## Table of volume per atom and density for crystals that contain hafnium

The table below lists volume per atom and density for 12 crystals that contain hafnium, calculated with WC in SIESTA. Unlike the other columns, mean atomic mass follows from the formula alone.

| crystal | volume per atom (Å³) | density (g/cm³) | mean atomic mass (u) |
|---|---|---|---|
| HfRe2 (P6_3/mmc) | 17.00 | 17.9 | 184 |
| HfPt4Si3 (Pm) | 16.16 | 13.4 | 130 |
| HfSn (CsCl type) | 21.76 | 11.3 | 149 |
| HfTiCN (C2/m) | 10.91 | 9.6 | 63 |
| HfSi (NiAs type) | 19.56 | 8.8 | 103 |
| HfTi2N3 (C2/m) | 10.20 | 8.6 | 53 |
| ZrHf2TiO8 (P-42m) | 10.66 | 8.1 | 52 |
| Ba2ZrHfO6 (Fm-3m) | 14.56 | 7.3 | 64 |
| ZrHfSe4 (Pc) | 22.36 | 7.2 | 98 |
| Sr2ZrHfO6 (Amm2) | 13.98 | 6.4 | 54 |
| Zr2HfTiO8 (C222) | 13.45 | 5.5 | 45 |
| HfTiS4 (P2_12_12) | 19.81 | 5.0 | 59 |

At the top of the volume per atom range is ZrHfSe4 with 22.36 Å³. At the bottom is HfTi2N3 with 10.20 Å³. Volume per atom generally follows mean atomic mass: crystals whose mean atomic mass is higher mostly have a larger volume per atom. HfRe2 and ZrHfSe4 do not fit this pattern. Mean atomic mass is higher for HfRe2 (184 u against 98 u), while its volume per atom is smaller (17.00 Å³ against 22.36 Å³). HfPt4Si3 and HfTiS4 also break the tendency. HfPt4Si3 has the higher mean atomic mass of the two, 130 u against 59 u, but its volume per atom of 16.16 Å³ is smaller than the 19.81 Å³ of HfTiS4. Mean volume per atom is 13.01 Å³ for the 5 crystals that contain titanium and 17.91 Å³ for the rest.